For 12 crystals that contain nitrogen, the formation energy, density and mean nearest-neighbour distance were calculated with PBEsol, using the unnamed plane-wave code. The results are gathered in the table below. We should keep in mind that the mean atomic mass is taken from the formula. It is not a calculated result.

```
crystal      structure  formation energy (eV/atom)  density (g/cm³)  mean nearest-neighbour distance (Å)  mean atomic mass (u)
GaCu3N           Pm-3m                        0.27            7.587                                 2.12                 54.87
AlIn3Sb3N         P3m1                        0.18            5.559                                 2.52                 93.84
Na2MnN2          P-3m1                       −0.09            3.199                                 2.12                 25.79
AlGa2AsN2         P3m1                       −0.43            5.277                                 2.01                 44.89
ScAl2In3N6          Cm                       −0.69            5.425                                 1.98                 43.95
NbVN2            P-62m                       −1.30            7.448                                 2.13                 42.97
HfTi2Cr2N5         R3m                       −1.31            7.898                                 2.09                 44.83
Sc3InN4         P4/mmm                       −1.48            5.506                                 2.22                 38.21
ZrHfTi3MoN6         Cm                       −1.64            8.046                                 2.11                 49.44
Hf3CN2            Immm                       −1.64           13.622                                 2.26                 95.92
Hf3TiN4          Pm-3m                       −1.87           12.098                                 2.22                 79.92
Zr3HfN4          Pm-3m                       −1.92            9.021                                 2.27                 63.52
```

There is a tendency in the table for the formation energy to be lower where the density is higher. The tendency is not without exceptions. Compare GaCu3N with ScAl2In3N6: the density of GaCu3N, 7.587 g/cm³, is higher than the 5.425 g/cm³ of ScAl2In3N6, and yet the formation energy of GaCu3N, 0.27 eV/atom, is higher than that of ScAl2In3N6, −0.69 eV/atom. Likewise, AlIn3Sb3N has a higher density than AlGa2AsN2 (5.559 g/cm³ and 5.277 g/cm³), and still its formation energy is higher, at 0.18 eV/atom for AlIn3Sb3N and −0.43 eV/atom for AlGa2AsN2. The formation energy of GaCu3N, 0.27 eV/atom, is the highest in the table, while that of Zr3HfN4, −1.92 eV/atom, is the lowest. AlIn3Sb3N and Sc3InN4 have nearly the same density (5.559 g/cm³ and 5.506 g/cm³), but clearly different formation energies: 0.18 eV/atom and −1.48 eV/atom. The 5 crystals that contain hafnium have a mean formation energy of −1.68 eV/atom, while the others average −0.51 eV/atom.